## Results for crystals of space group P4/nmm that contain chlorine: lattice parameter c, volume per atom and density

I computed the lattice parameter c, volume per atom and density for 9 crystals of space group P4/nmm that contain chlorine with PET-OMAD-S, using UPET 0.3.1, and collect the results in the following table. The mean atomic mass is not a result of my calculations. It follows directly from the formula.

| crystal | c (Å) | volume per atom (Å³) | density (g/cm³) | mean atomic mass (u) |
|---|---|---|---|---|
| CaClF | 6.76 | 16.66 | 3.14 | 31.51 |
| PbBrCl | 7.43 | 28.61 | 6.24 | 107.52 |
| BaClF | 7.19 | 22.69 | 4.68 | 63.93 |
| PbClF | 7.19 | 19.86 | 7.29 | 87.22 |
| SrClF | 6.91 | 19.22 | 4.09 | 47.36 |
| PbHCl | 6.95 | 18.57 | 7.26 | 81.22 |
| BaICl | 8.46 | 34.26 | 4.84 | 99.89 |
| LaClO | 7.09 | 19.67 | 5.36 | 63.45 |
| BaHCl | 7.11 | 22.36 | 4.30 | 57.93 |

Among these crystals, the lattice parameter c of BaICl is largest, at 8.46 Å, while that of CaClF is smallest, at 6.76 Å. Crystals with a larger volume per atom mostly have a larger lattice parameter c as well. The tendency does not hold for SrClF and PbHCl: although the volume per atom of SrClF (19.22 Å³) is larger than that of PbHCl (18.57 Å³), the lattice parameter c of SrClF (6.91 Å) is smaller than that of PbHCl (6.95 Å). Down the group, the lattice parameter c grows at every step: CaClF 6.76 Å, SrClF 6.91 Å, BaClF 7.19 Å.